# Surface energy and density of states near the Fermi level computed for a set of films with (111) faces that contain platinum

Below are the surface energy and density of states near the Fermi level of 7 films with (111) faces that contain platinum. They were calculated with GPAW 26.7.0, using PBEsol.

| crystal | crystal structure | film | surface energy (J/m²) | DOS within 0.2 eV of the Fermi level (states/eV per atom) |
|---|---|---|---|---|
| Pt(111) | fcc | 13.6 Å | 1.801 | 1.88 |
| Ni3Pt(111) | Cu3Au type | 4.2 Å | 2.107 | 1.72 |
| Fe3Pt(111) | Cu3Au type | 10.6 Å | 2.253 | 1.24 |
| ZnPt3(111) | Cu3Au type | 4.5 Å | 1.814 | 1.08 |
| Co3Pt(111) | Cu3Au type | 8.3 Å | 2.216 | 1.07 |
| TiPt3(111) | Cu3Au type | 9.0 Å | 2.007 | 0.50 |
| Ag3Pt(111) | Cu3Au type | 9.3 Å | 1.209 | 0.28 |

The density of states near the Fermi level showed no clear dependence on surface energy across the table.